# Calculated defect formation energy, outward shift of the neighbours, gap between filled and empty levels and maximum shift of a host atom of silicon vacancies

We calculated the defect formation energy, outward shift of the neighbours, gap between filled and empty levels and maximum shift of a host atom for 11 silicon vacancies using r2SCAN in the unnamed code, and the results are gathered in the table.

```
crystal     crystal structure                                                     defect  defect formation energy (eV)  mean outward shift of neighbours (Å)  gap between filled and empty levels (eV)  max. shift of a host atom (Å)
WMo2Si6                  C222  Si vacancy (next to 2 Mo, 5 Si and 3 W), cell of 35 atoms                           1.3                                -0.054                                     0.000                            0.2
MoSi2                  P6_222                               Si vacancy, cell of 26 atoms                           1.8                                -0.040                                     0.000                            0.2
SiS                         –                        Si vacancy, sheet, cell of 47 atoms                           1.9                                -0.635                                     0.645                            1.0
TiFe4Si3               P4/mmm                 Si vacancy (site 3 of 3), cell of 31 atoms                           3.0                                 0.018                                     0.000                            0.1
Si6GeSn3C2                 P3                 Si vacancy (site 2 of 2), cell of 35 atoms                           3.2                                 0.437                                     0.000                            0.4
YSiTe3                      –                        Si vacancy, sheet, cell of 39 atoms                           3.4                                -0.541                                     0.000                            1.5
ZrSiC2                   P3m1                 Si vacancy (site 2 of 2), cell of 31 atoms                           5.7                                 0.466                                     1.093                            0.6
SiC4                     R-3m                               Si vacancy, cell of 69 atoms                           6.1                                -0.083                                     0.033                            0.2
SiO2                     Ima2                               Si vacancy, cell of 47 atoms                           7.6                                 0.095                                     1.340                            0.8
CdSiSnO5                 C2/c                               Si vacancy, cell of 47 atoms                          13.4                                -0.054                                     0.190                            0.7
Si3GeO8                    C2                 Si vacancy (site 2 of 2), cell of 23 atoms                          16.7                                -0.221                                     1.113                            0.5
```

As a rough rule in this set, the larger the gap between filled and empty levels, the higher the defect formation energy, with some pairs breaking the pattern. The trend does not hold for the Si vacancy in SiS compared with the Si vacancy in YSiTe3. Although the Si vacancy in SiS has the larger gap between filled and empty levels, 0.645 eV against 0.000 eV, its defect formation energy of 1.9 eV is lower than the 3.4 eV of the Si vacancy in YSiTe3. The same kind of exception appears for the Si vacancy in ZrSiC2 and the Si vacancy in CdSiSnO5. The gap between filled and empty levels of the Si vacancy in ZrSiC2 is larger (1.093 eV against 0.190 eV for the Si vacancy in CdSiSnO5), and still its defect formation energy is lower, with 5.7 eV compared with 13.4 eV. A mean gap between filled and empty levels of 0.881 eV is found for the 3 crystals that contain oxygen, against 0.221 eV for the remaining ones. All defects here carry no charge. Their energies refer to atoms exchanged with the pure elements.